### Band gap and energy above the bulk of single layers: calculated values

The table lists the band gap and energy above the bulk of 6 single layers, as calculated with vdW-DF-cx in VASP 6.6.1.

| crystal | band gap (eV) | energy above the bulk (J/m²) |
|---|---|---|
| GeSb2Te3S | 0.326 | 0.50 |
| BN | 4.201 | 0.39 |
| WS2 | 1.949 | 0.38 |
| InSbSe3 | 0.722 | 0.35 |
| SnSe2 | 0.733 | 0.32 |
| ZrNCl | 1.906 | 0.25 |

Across these crystals, the energy above the bulk gives no clear indication of the band gap. For GeSb2Te3S an energy above the bulk of 0.50 J/m² was obtained, the highest in the set, and for ZrNCl one of 0.25 J/m², the lowest.